The table lists the shear modulus, maximum zone-centre phonon frequency without LO shift and elastic constant C11 of 13 crystals of space group P3m1, calculated with PET-OMAD-S in UPET. The column of mean atomic mass is derived from the formula rather than calculated. Such calculations leave open whether each crystal here can actually be made, and a few are known only on paper.

| crystal | shear modulus (GPa) | mean atomic mass (u) | max. phonon at Γ, no LO shift (cm⁻¹) | C11 (GPa) |
|---|---|---|---|---|
| ZnCdTeSe | 17.6 | 96 | 183.3 | 68 |
| Mg3ZnSe4 | 14.5 | 57 | 314.6 | 69 |
| Cd3TeSeS | 14.3 | 96 | 262.1 | 72 |
| AlGaIn4Sb6 | 21.4 | 107 | 298.9 | 73 |
| Zn6Te2SeS3 | 27.2 | 69 | 320.2 | 100 |
| AlIn2As2P | 29.4 | 73 | 350.0 | 106 |
| CuAuPdSn2 | 18.2 | 121 | 213.6 | 131 |
| InAu2Pd | 24.7 | 154 | 205.8 | 131 |
| ScAl2Ga3N6 | 86.1 | 33 | 764.8 | 310 |
| Ti2MoCN2 | 141.1 | 39 | 675.2 | 453 |
| Ti2WCN2 | 143.7 | 53 | 682.6 | 458 |
| TaV2RuCN3 | 181.9 | 55 | 702.5 | 496 |
| Ta2W3C2N3 | 213.0 | 98 | 707.5 | 603 |

On the whole, the shear modulus rises with the elastic constant C11, though not in every case. The tendency does not hold for CuAuPdSn2 and Zn6Te2SeS3: the elastic constant C11 of CuAuPdSn2 is higher (131 GPa against 100 GPa), but its shear modulus, 18.2 GPa, is lower than that of Zn6Te2SeS3, 27.2 GPa.

A mean elastic constant C11 of 502 GPa holds for the 4 crystals that contain carbon, and one of 118 GPa for the others. Of the crystals listed, Ta2W3C2N3 has the highest elastic constant C11, at 603 GPa, and ZnCdTeSe the lowest elastic constant C11, at 68 GPa.